### Computed maximum atomic spin moments for crystals that contain rhodium

We consider 16 crystals that contain rhodium. Their maximum atomic spin moments were calculated at the LDA level with FLEUR and are listed in the table. The geometries were taken from a preceding relaxation with PBEsol. The mean atomic mass is given for reference and follows from the formula, not from the calculations.

| crystal | structure | max. spin moment of an atom (μB) | mean atomic mass (u) |
|---|---|---|---|
| Cr2CoRh | Heusler | 1.828 | 66.46 |
| Co2Rh | CdI2 type | 1.607 | 73.59 |
| EuRh2SiAs | Cmcm | 6.597 | 92.16 |
| CuRh | WC type | 0.224 | 83.23 |
| Co2Ni2Rh | Immm | 1.666 | 67.63 |
| Ni4Rh | Immm | 0.651 | 67.54 |
| MnCoRhGe | F-43m | 3.218 | 72.35 |
| Co11Rh | Pmm2 | 1.629 | 62.60 |
| MnNiRhSn | F-43m | 3.439 | 83.81 |
| GdRh3B | Pm-3m | 6.909 | 95.36 |
| Fe2CoRh | Cmmm | 2.820 | 68.38 |
| Fe2CoRh | Heusler | 2.831 | 68.38 |
| NiPd2Rh | Pmm2 | 0.456 | 93.61 |
| Co3Rh | P-6m2 | 1.638 | 69.93 |
| CeIn3Cd2Rh | P-4m2 | 0.585 | 116.04 |
| Mn2CoRh | Heusler | 2.909 | 67.93 |

Sorting the crystals by mean atomic mass does not bring any clear order into their maximum atomic spin moments. The values of the maximum atomic spin moment span a range between CuRh, at 0.224 μB, and GdRh3B, at 6.909 μB.